# Crystals of space group Fmmm that contain boron: lattice parameter a and lattice parameter b

For 9 crystals of space group Fmmm that contain boron we calculated the lattice parameter a and lattice parameter b with PBE, using VASP 6.6.1. The results are collected in the table below.

| crystal | a (Å) | b (Å) |
|---|---|---|
| Sr5Ni14B10 | 5.263 | 9.381 |
| Sm3Ni8B6 | 5.042 | 9.129 |
| CoNiB | 4.209 | 7.006 |
| MnFeB | 4.201 | 7.138 |
| CoPdB | 4.626 | 7.311 |
| Ca2Fe5B4 | 5.131 | 9.512 |
| TiReB | 4.661 | 7.636 |
| Er3Mn8B6 | 5.108 | 9.236 |
| Ba3Co8B6 | 5.361 | 9.862 |

A larger lattice parameter a is, on the whole, accompanied by a larger lattice parameter b. Sr5Ni14B10 and Ca2Fe5B4 depart from this pattern: with 5.263 Å against 5.131 Å, Sr5Ni14B10 has the larger lattice parameter a, yet its lattice parameter b of 9.381 Å is smaller than the 9.512 Å found for Ca2Fe5B4. Of the crystals considered, Ba3Co8B6 has the largest lattice parameter b, at 9.862 Å, whereas CoNiB, at 7.006 Å, has the smallest.